**Crystals that contain gallium: effective hole mass and minimum optical phonon frequency**

The table lists the effective hole mass and minimum optical phonon frequency of 14 crystals that contain gallium, calculated with r2SCAN in VASP 6.6.1.

```
crystal	structure	hole mass (mₑ)	min. optical phonon at Γ (cm⁻¹)
GaAlN2	R3m	0.530	186.5
MgTiGaIr	F-43m	0.675	154.3
AlGaInN3	P3m1	0.695	96.4
Ga3AsP2	Imm2	0.195	92.9
GaAlAs2	P-4m2	0.197	89.8
Al3Ga2InP6	P31m	0.335	89.5
Sc2Ga3InN6	P-3m1	0.745	80.6
Ga4SbAs2P	P-42m	0.116	77.2
GaAlSb2	P-4m2	0.129	74.7
Ga2InAsP2	I-4m2	0.174	72.6
YGaN2	R-3m	0.735	72.5
Al2GaSb2As	Imm2	0.163	69.7
Ga2O3	P-3m1	0.895	-78.9
ScGaO3	cubic perovskite	0.710	-293.4
```

In this table, the effective hole mass and the minimum optical phonon frequency show no clear relation. Across the table, the minimum optical phonon frequency spans from -293.4 cm⁻¹ for ScGaO3 up to 186.5 cm⁻¹ for GaAlN2.

Negative entries in the table denote imaginary phonon frequencies. An imaginary frequency shows that the structure is not stable in this form.